Volumes per atom for a set of crystals of space group R-3m

Listed below are the volumes per atom of 12 crystals of space group R-3m, as calculated with PBE in VASP 6.6.1. Mean atomic masses are derived from the formulas and do not come from the calculations.

```
crystal,volume per atom (Å³),mean atomic mass (u)
AlAu,17.6,111.98
Ir3Sn,25.9,173.84
WTe4,35.6,138.85
ZnCd3Te2,46.9,109.63
Se3S2,20.5,60.21
Y3Se2,26.6,84.93
AlIn3Sb2,45.0,102.49
Hf2H,16.3,119.33
Nb,18.5,92.91
SrTe7,40.4,122.60
Zr2In3,24.2,105.38
Ti4W,16.9,75.06
```

At the top end of the volume per atom range stands ZnCd3Te2 with 46.9 Å³. The bottom end is Hf2H with 16.3 Å³. As far as this table goes, mean atomic mass does not follow volume per atom in any clear way. A mean volume per atom of 41.0 Å³ is found for the 3 crystals that contain tellurium, and one of 23.5 Å³ for all others.